**The effective electron mass, lattice parameter b and refractive index of crystals of space group P1**

Listed below are 9 crystals of space group P1 together with their effective electron mass, lattice parameter b and refractive index, as calculated with r2SCAN using the unnamed plane-wave code.

| crystal | electron mass (mₑ) | b (Å) | long-wavelength refractive index |
|---|---|---|---|
| TiSiGeSnO8 | 0.9 | 5.43 | 1.63 |
| ZrSi3Ge2O12 | 0.6 | 5.62 | 1.65 |
| KNaLi6Pb2O8 | 0.5 | 5.97 | 1.90 |
| SiGe3N4O2 | 0.4 | 5.42 | 1.91 |
| Mg4Si2GeSnN8 | 0.3 | 5.50 | 2.13 |
| Cs3KTl4O4 | 0.5 | 7.49 | 2.13 |
| GaAg2BSe3S | 0.2 | 5.91 | 2.76 |
| AlAgSiTe3Se | 0.6 | 6.14 | 2.81 |
| Mg2GeSnAs3P | 0.1 | 5.99 | 3.08 |

- Among these crystals, Mg2GeSnAs3P has the highest refractive index, at 3.08, and TiSiGeSnO8 the lowest, at 1.63.
- The refractive index and the effective electron mass tend to move in opposite directions: where the refractive index is higher, the effective electron mass is mostly smaller.
- The comparison of AlAgSiTe3Se with SiGe3N4O2 departs from the trend: the refractive index is 2.81 for AlAgSiTe3Se and 1.91 for SiGe3N4O2, but the effective electron mass is 0.6 mₑ and 0.4 mₑ, so AlAgSiTe3Se has the larger value.
- A mean refractive index of 1.84 is found for the 5 crystals that contain oxygen, compared with 2.69 for the rest.
- GaAg2BSe3S and AlAgSiTe3Se differ little in refractive index (2.76 and 2.81) but markedly in effective electron mass (0.2 mₑ and 0.6 mₑ).